**Mean nearest-neighbour distance, net spin moment per atom and work function of films with (11-20) faces**

This table gives calculated values of mean nearest-neighbour distance, net spin moment per atom and work function for 11 films with (11-20) faces. The calculations were done with PBEsol in VASP.

| crystal | crystal structure | film | mean nearest-neighbour distance (Å) | net moment per atom (μB) | work function (eV) |
|---|---|---|---|---|---|
| CrB2(11-20) | P6/mmm | 4.4 Å | 1.87 | 0.116 | 5.632 |
| V2Cr3B10(11-20) | – | 7 Å, V at the surface | 1.87 | 0.063 | 5.322 |
| CoPt(11-20) | WC type | 8.0 Å | 2.47 | 1.162 | 5.100 |
| Co3Ge2(11-20) | P-6m2 | 5.8 Å | 2.35 | 0.537 | 4.887 |
| Co3CuPd2(11-20) | – | 8 Å, Cu at the surface | 2.38 | 0.979 | 4.581 |
| MnPdTe2(11-20) | P-3m1 | 4.1 Å | 2.63 | 0.773 | 4.574 |
| NiCu3(11-20) | R-3m | 3.7 Å | 2.40 | 0.107 | 4.572 |
| FeTe(11-20) | NiAs type | 8.0 Å | 2.50 | 0.761 | 4.565 |
| VC(11-20) | WC type | 8.4 Å | 2.00 | 0.076 | 3.898 |
| EuZn2AsP(11-20) | P3m1 | 8.2 Å | 2.50 | 1.400 | 3.247 |
| Dy(11-20) | hcp | 3.5 Å | 3.56 | 4.992 | 2.769 |

The work function ranges from 2.769 eV for Dy(11-20) up to 5.632 eV for CrB2(11-20). In most cases, a crystal whose mean nearest-neighbour distance is larger has a smaller work function. Compared with VC(11-20), CoPt(11-20) has the larger mean nearest-neighbour distance (2.47 Å against 2.00 Å), yet its work function of 5.100 eV is larger than the 3.898 eV of VC(11-20). Two crystals can share nearly the same mean nearest-neighbour distance and still differ in work function: CoPt(11-20) has 2.47 Å and 5.100 eV, while EuZn2AsP(11-20) has 2.50 Å and 3.247 eV.